For 8 crystals of space group Pmn2_1, the densities of states near the Fermi level were calculated with HSE06 using the unnamed plane-wave code, and the results are collected in the table below. Prior to these calculations, all structures had been relaxed using r2SCAN. The mean atomic mass listed here requires no calculation beyond averaging the atomic masses in the formula.

<table>
<tr><th>crystal</th><th>mean atomic mass (u)</th><th>DOS within 0.2 eV of the Fermi level (states/eV per atom)</th></tr>
<tr><td>CoNiSi2</td><td>43.45</td><td>0.160</td></tr>
<tr><td>AuSnSb</td><td>145.81</td><td>0.343</td></tr>
<tr><td>NiSnSb</td><td>99.72</td><td>0.253</td></tr>
<tr><td>PtSnSb</td><td>145.18</td><td>0.270</td></tr>
<tr><td>TiNiSi2</td><td>40.68</td><td>0.245</td></tr>
<tr><td>NiPdSi2</td><td>55.32</td><td>0.203</td></tr>
<tr><td>NiPtSi2</td><td>77.49</td><td>0.201</td></tr>
<tr><td>CuSnSb</td><td>101.34</td><td>0.351</td></tr>
</table>

The density of states near the Fermi level ranges from 0.160 states/eV per atom for CoNiSi2 up to 0.351 states/eV per atom for CuSnSb. Crystals with a higher density of states near the Fermi level tend, on the whole, to have a higher mean atomic mass as well. An exception is TiNiSi2 compared with NiPtSi2: although the density of states near the Fermi level of TiNiSi2 is higher (0.245 states/eV per atom against 0.201 states/eV per atom), its mean atomic mass is lower (40.68 u against 77.49 u).